We calculated the formation energy and volume per atom of 8 crystals that contain platinum with r2SCAN, using VASP 6.6.1, and collected the results in the table.

| crystal | structure | formation energy (eV/atom) | volume per atom (Å³) |
|---|---|---|---|
| Pt2Ru2Si3Ge | Pm | -0.61 | 14.49 |
| NiPd3Pt2Ge3 | Pm | -0.46 | 14.69 |
| Fe2CoPt | P-6m2 | -0.06 | 12.96 |
| K2PtCl6 | Fm-3m | -1.44 | 25.96 |
| PdPtPI | P3m1 | -0.11 | 20.12 |
| Al5Ni4Pt | P4/mmm | -0.75 | 12.26 |
| AgPt3 | Cu3Au type | 0.01 | 15.67 |
| Ta3Pt | Pm-3n | -0.45 | 17.27 |

Compare the formation energy and volume per atom columns: no clear pattern links them. K2PtCl6 has the largest volume per atom, 25.96 Å³, and Al5Ni4Pt the smallest, 12.26 Å³.